### Calculated effective hole mass and minimum direct gap of crystals of two elements

The table lists the effective hole mass and minimum direct gap of 16 crystals of two elements, calculated with LDA in Elk. All structures had been relaxed with PBE prior to the calculations reported here.

| crystal | hole mass (mₑ) | minimum direct gap (eV) |
|---|---|---|
| PbSe (rock salt) | 0.1 | 0.32 |
| PbS (rock salt) | 0.1 | 0.35 |
| CdTe (zinc blende) | 0.1 | 0.36 |
| CuCl (zinc blende) | 0.6 | 0.37 |
| PbTe (rock salt) | 0.1 | 0.74 |
| CdS (zinc blende) | 0.2 | 0.77 |
| CuI (zinc blende) | 0.4 | 0.88 |
| SnC7 (P-43m) | 0.4 | 1.45 |
| AlP (zinc blende) | 0.3 | 2.86 |
| Li2Te (antifluorite) | 0.5 | 2.97 |
| Li2Se (antifluorite) | 0.6 | 3.18 |
| RbBr (rock salt) | 1.4 | 3.79 |
| KBr (rock salt) | 1.3 | 3.91 |
| Li2S (antifluorite) | 0.7 | 4.02 |
| SiC (zinc blende) | 0.5 | 4.49 |
| Li2O (antifluorite) | 1.3 | 5.19 |

Of all entries, the largest minimum direct gap belongs to Li2O (5.19 eV) and the smallest minimum direct gap to PbSe (0.32 eV). On the whole, the effective hole mass increases with the minimum direct gap, though the trend admits exceptions. AlP has a larger minimum direct gap than CuCl (2.86 eV against 0.37 eV), yet its effective hole mass is smaller, at 0.3 mₑ against 0.6 mₑ. Along the series PbS 0.35 eV, PbSe 0.32 eV, PbTe 0.74 eV, in which a single element descends one group, the minimum direct gap changes direction along the way.